The following table covers 11 crystals of space group P-1. Their band gap and mean nearest-neighbour distance are not measured values but results of PBE calculations that I carried out with VASP.

\begin{tabular}{lrr}
\hline
crystal & band gap (eV) & mean nearest-neighbour distance (Å) \\
\hline
Li3GaMo2As2O14 & 2.85 & 1.801 \\
YScIn2N4 & 0.84 & 2.304 \\
MgWH2O5 & 4.64 & 1.551 \\
Pb5SeS4 & 0.48 & 3.003 \\
Na4TeO5 & 1.96 & 2.114 \\
ZrHf2TiO8 & 2.44 & 2.030 \\
Na4Zn2GeSnO8 & 1.65 & 2.117 \\
ZrTi2GeO8 & 1.43 & 1.952 \\
Na4TaSb3O12 & 1.87 & 2.068 \\
CoCuAs4 & 0.00 & 2.353 \\
ZrTi2SiO8 & 1.48 & 1.880 \\
\hline
\end{tabular}

MgWH2O5 has the largest band gap in the table, at 4.64 eV, while CoCuAs4 has the smallest, at 0.00 eV. As a tendency, the mean nearest-neighbour distance and the band gap run in opposite directions: the crystals whose mean nearest-neighbour distance is larger mostly have a band gap that is smaller. Compared with ZrTi2GeO8, Na4TeO5 has a larger mean nearest-neighbour distance, 2.114 Å against 1.952 Å. Its band gap, however, is larger: 1.96 eV for Na4TeO5 and 1.43 eV for ZrTi2GeO8.